In this example we computed the formation energy, mean nearest-neighbour distance and band gap of 8 crystals of space group Pm that contain lead. Every calculation used LDA and was run in VASP.

| crystal | formation energy (eV/atom) | mean nearest-neighbour distance (Å) | band gap (eV) |
|---|---|---|---|
| Si5PbN8 | -0.9457 | 1.756 | 1.64 |
| SiGePb2O8 | -1.7541 | 1.917 | 0.33 |
| SiPb2N4 | 0.2548 | 1.947 | 0.00 |
| BaZr2PbO6 | -3.2594 | 2.149 | 3.27 |
| Ge8Pb3C | 0.3666 | 2.368 | 0.00 |
| Si2Ge4SnPb | 0.1653 | 2.461 | 0.00 |
| Pd4Ge2SnPb | -0.4580 | 2.555 | 0.00 |
| Cs4GeSnPb2I12 | -1.2718 | 3.193 | 1.83 |

We split the table into two groups. The 5 crystals that contain germanium had a mean band gap of 0.43 eV, and the rest had a mean of 1.64 eV. The band gap and the formation energy tended to move in opposite directions. Crystals whose band gap was larger mostly had a formation energy that was lower. Not all crystals followed this. Compared with SiGePb2O8, Si5PbN8 had a larger band gap, 1.64 eV against 0.33 eV, and still a higher formation energy, -0.9457 eV/atom against -1.7541 eV/atom.